## Calculated Young's modulus, transverse speed of sound, Poisson's ratio and longitudinal speed of sound of crystals that contain mercury

MACE calculations with MACE-MPA-0 supplied the Young's modulus, transverse speed of sound, Poisson's ratio and longitudinal speed of sound of the 7 crystals that contain mercury tabulated below.

| crystal | Young's modulus (GPa) | transverse speed of sound (km/s) | Poisson's ratio | longitudinal speed of sound (km/s) |
|---|---|---|---|---|
| Cd3Hg2Te5 (R3m) | 34 | 1.44 | 0.34 | 2.9 |
| Hg8Te3Se2S3 (Pm) | 36 | 1.35 | 0.35 | 2.8 |
| Hg3SeS2 (Cm) | 37 | 1.36 | 0.36 | 2.9 |
| MgCdHg2Te3S (Pm) | 37 | 1.53 | 0.33 | 3.1 |
| MgHgS2 (P-4m2) | 47 | 1.90 | 0.35 | 3.9 |
| Cu4Hg2GeSnSe8 (Amm2) | 48 | 1.71 | 0.34 | 3.5 |
| GdCdHg (P6_3/mmc) | 78 | 1.72 | 0.27 | 3.0 |

Crystals with a higher transverse speed of sound tend to have a higher Young's modulus as well. Cd3Hg2Te5 runs against this tendency: its transverse speed of sound of 1.44 km/s is higher than that of Hg8Te3Se2S3 (1.35 km/s), yet its Young's modulus, 34 GPa, is lower than the 36 GPa of Hg8Te3Se2S3. Of the crystals listed, GdCdHg has the highest Young's modulus, 78 GPa, and Cd3Hg2Te5 the lowest, 34 GPa. Whether each of these crystals can actually be made is not shown by such calculations. Some of them exist only on paper.